In UPET, with PET-MAD-S 1.6+D3(BJ), the density and mean nearest-neighbour distance were calculated for 7 crystals of two elements, and the table reports the results. Unlike the other columns, the mean atomic mass comes from the formula rather than from the calculations.

| crystal | density (g/cm³) | mean nearest-neighbour distance (Å) | mean atomic mass (u) |
|---|---|---|---|
| ZnTe (P6_222) | 6.302 | 2.6747 | 96 |
| ZnSe (R3m) | 5.356 | 2.4387 | 72 |
| AgCl (wurtzite) | 4.518 | 2.5745 | 72 |
| La2O3 (Pbcn) | 6.378 | 2.3777 | 65 |
| ScP (zinc blende) | 2.467 | 2.5509 | 38 |
| SiS2 (Ibam) | 2.071 | 2.1311 | 31 |
| TiO2 (C222_1) | 1.839 | 1.8024 | 27 |

The mean nearest-neighbour distance ranges from 1.8024 Å for TiO2 to 2.6747 Å for ZnTe. Where the mean nearest-neighbour distance is larger, the mean atomic mass is usually higher too. An exception is ScP against ZnSe: ScP has the larger mean nearest-neighbour distance of the two (2.5509 Å against 2.4387 Å), yet its mean atomic mass of 38 u is lower than that of ZnSe (72 u).